Below are 20 crystals that contain selenium with their shear modulus, transverse speed of sound and Poisson's ratio. Each value was calculated in UPET with PET-OMat-S.

```
crystal        structure  shear modulus (GPa)  transverse speed of sound (km/s)  Poisson's ratio
Hf2Sn2TeSe4S3         P1                 5.51                              1.10             0.23
Ru4Te5Se3             R3                74.25                              2.95             0.24
Ge3SeS2             P2/m                33.75                              2.67             0.26
Pb8Te4SeS3          R-3m                21.47                              1.67             0.28
Pb4Te2SeS           C2/m                22.36                              1.69             0.28
Ru3Te5Se              Cm                45.38                              2.37             0.29
Cd3SeS2            P-3m1                32.32                              2.30             0.29
Al4Cu2AsPSe4        C222                32.68                              2.82             0.29
ZnSe            wurtzite                26.75                              2.30             0.29
Sn3PbSeS3         P4/mmm                24.63                              2.05             0.30
Zn2In2Se3S        P4/mmm                27.74                              2.16             0.30
CdGeSn4Se3S3        P2/m                22.99                              2.05             0.31
Zn2CdHgTe2Se2         Pm                17.90                              1.73             0.31
GeSn2TeSe3            P1                10.64                              1.37             0.32
GaAgSe2            I-42d                18.22                              1.84             0.34
Cd4Te2SeS             Cm                14.38                              1.65             0.34
Cd8Te3Se4S           R3m                13.66                              1.60             0.35
ScGaCu2Se4           I-4                16.53                              1.84             0.37
CoCu2PbSe4         I-42m                12.46                              1.41             0.39
TiCoCu2Se4         I-42m                12.21                              1.53             0.42
```

Ru4Te5Se3 has the highest shear modulus in the table, 74.25 GPa. Hf2Sn2TeSe4S3 has the lowest shear modulus, 5.51 GPa. Crystals with a higher transverse speed of sound mostly have a higher shear modulus as well. There are exceptions. One exception is ScGaCu2Se4. It has a higher transverse speed of sound than Pb8Te4SeS3 (1.84 km/s against 1.67 km/s), but its shear modulus is lower (16.53 GPa against 21.47 GPa).

These calculations do not show whether all of these crystals can be made. Some exist only on paper.